The table below has 6 films with (001) faces that contain rhodium in it. The columns are mean nearest-neighbour distance and density of states near the Fermi level. None of it is measured. It all comes from r2SCAN runs in VASP.

| crystal | crystal structure | film | mean nearest-neighbour distance (Å) | DOS within 0.2 eV of the Fermi level (states/eV per atom) |
|---|---|---|---|---|
| RhSn(001) | P2_13 | 7.7 Å | 2.65 | 0.6 |
| Rh(001) | fcc | 5.7 Å | 2.64 | 1.5 |
| RhTe2(001) | Pa-3 | 6.4 Å | 2.63 | 0.9 |
| RhRu(001) | C2/m | 16.5 Å | 2.62 | 1.2 |
| RhRu2(001) | C2/m | 6.1 Å | 2.60 | 1.3 |
| RhGe(001) | Pnma | 6.5 Å | 2.44 | 0.3 |

For the mean nearest-neighbour distance, the two ends are RhSn(001) at 2.65 Å and RhGe(001) at 2.44 Å. In this set of crystals, the density of states near the Fermi level and the mean nearest-neighbour distance don't show a clear connection.